**Degree of spin polarisation near the Fermi level and density of crystals that contain fluorine: calculated values**

For 8 crystals that contain fluorine, the degree of spin polarisation near the Fermi level and density given here were obtained from calculations with PBE, performed in GPAW 26.7.0.

| crystal | degree of spin polarisation (%) | density (g/cm³) |
|---|---|---|
| CrCoCl2F2 (Cmmm) | 100 | 3.9 |
| Cs2CuF6 (Fm-3m) | 100 | 3.9 |
| CuClF (half-Heusler) | 99 | 4.4 |
| Cs2TiAgF6 (Fm-3m) | 97 | 4.8 |
| CoF3 (ReO3 type) | 71 | 3.4 |
| Cr2HF (P-4m2) | 65 | 4.8 |
| FeCoCl2F2 (Cmmm) | 14 | 3.9 |
| K2ReCl2F4 (P4/mmm) | 3 | 3.4 |

The values given here reveal no systematic dependence of the degree of spin polarisation near the Fermi level on the density. Whether each of these crystals can be made is not settled by calculations of this type, and some have so far been described only on paper.